This table gives calculated values, not measured ones: the longitudinal speed of sound, maximum zone-centre phonon frequency without LO shift and bulk modulus of 8 crystals of space group P2_1, obtained with PET-OMat-S in UPET. Unlike the other columns, the mean atomic mass requires no calculation beyond the formula.

```
crystal,longitudinal speed of sound (km/s),mean atomic mass (u),"max. phonon at Γ, no LO shift (cm⁻¹)",bulk modulus (GPa)
Mg2SiGeN4,8.7,25.7,878,156.4
Al2CoNi,6.5,42.9,395,153.6
Ru2SiGe,5.6,75.7,409,178.6
CrCoGe2,5.4,64.0,311,140.1
FePtSi2,5.2,76.8,377,196.8
WSeO6,4.8,44.9,937,69.3
CoIrGe2,3.7,99.1,282,114.4
CsBiP2Se6,1.9,87.8,486,10.3
```

The highest longitudinal speed of sound belongs to Mg2SiGeN4 (8.7 km/s), the lowest to CsBiP2Se6 (1.9 km/s). Crystals with a higher longitudinal speed of sound mostly have a lower mean atomic mass. The tendency does not hold between Ru2SiGe and WSeO6: the longitudinal speed of sound is 5.6 km/s for Ru2SiGe and 4.8 km/s for WSeO6, but the mean atomic mass is 75.7 u for Ru2SiGe and 44.9 u for WSeO6, so Ru2SiGe has the higher mean atomic mass. Averaged over the 3 crystals that contain silicon, the longitudinal speed of sound is 6.5 km/s, compared with 4.5 km/s for the rest.